**Table of mean nearest-neighbour distance, maximum zone-centre phonon frequency without LO shift and minimum optical phonon frequency for crystals of space group P-6m2 that contain oxygen**

Below are calculated values of mean nearest-neighbour distance, maximum zone-centre phonon frequency without LO shift and minimum optical phonon frequency for 18 crystals of space group P-6m2 that contain oxygen. The calculations used SevenNet-0 in SevenNet 0.13.0. The mean atomic mass is not a calculated result. It follows from the formula.

\begin{tabular}{lrrrr}
\hline
crystal & mean atomic mass (u) & mean nearest-neighbour distance (Å) & max. phonon at Γ, no LO shift (cm⁻¹) & min. optical phonon at Γ (cm⁻¹) \\
\hline
In2CuSnO6 & 50.79 & 2.03 & 636.2 & 68.1 \\
Na2LiSbO4 & 29.83 & 2.09 & 787.4 & 27.1 \\
Ta2CO & 97.48 & 2.23 & 468.0 & -268.2 \\
ZnCd2O3 & 56.37 & 2.20 & 457.1 & 53.0 \\
RbCaCO3F & 29.22 & 1.81 & 1409.6 & -71.3 \\
Sc2GaInO6 & 37.04 & 2.06 & 678.2 & -115.0 \\
KBaGeO3F & 45.15 & 2.12 & 767.8 & -75.0 \\
W2CO & 98.92 & 2.23 & 728.1 & -276.0 \\
GaInBi2O6 & 69.85 & 2.12 & 595.4 & 45.7 \\
Mg5HgO6 & 34.84 & 2.08 & 555.4 & -136.7 \\
Sc2AlInO6 & 32.77 & 2.02 & 776.2 & -118.1 \\
LuYSc2O6 & 44.98 & 2.11 & 699.0 & 45.7 \\
Ti4TeO3 & 45.88 & 2.27 & 353.9 & 55.4 \\
In2CdSnO6 & 55.68 & 2.10 & 656.9 & -114.7 \\
MgIn2SnO6 & 46.86 & 2.05 & 691.6 & 61.3 \\
Al2GaInO6 & 33.45 & 1.99 & 813.0 & -214.8 \\
Lu2GaInO6 & 63.05 & 2.07 & 659.8 & -40.7 \\
LuSc2AlO6 & 38.79 & 2.02 & 790.1 & -62.1 \\
\hline
\end{tabular}

Crystals with a larger mean nearest-neighbour distance mostly have a lower maximum zone-centre phonon frequency without LO shift. The tendency has exceptions. Compare W2CO with Mg5HgO6. The mean nearest-neighbour distance of W2CO is larger, at 2.23 Å versus 2.08 Å. Its maximum zone-centre phonon frequency without LO shift, at 728.1 cm⁻¹ versus 555.4 cm⁻¹, is higher all the same. Of all entries, Ti4TeO3 shows the largest mean nearest-neighbour distance (2.27 Å). The smallest mean nearest-neighbour distance belongs to RbCaCO3F (1.81 Å).

A negative phonon frequency in this table is to be read as an imaginary one. Where it occurs, this form of the structure is not stable.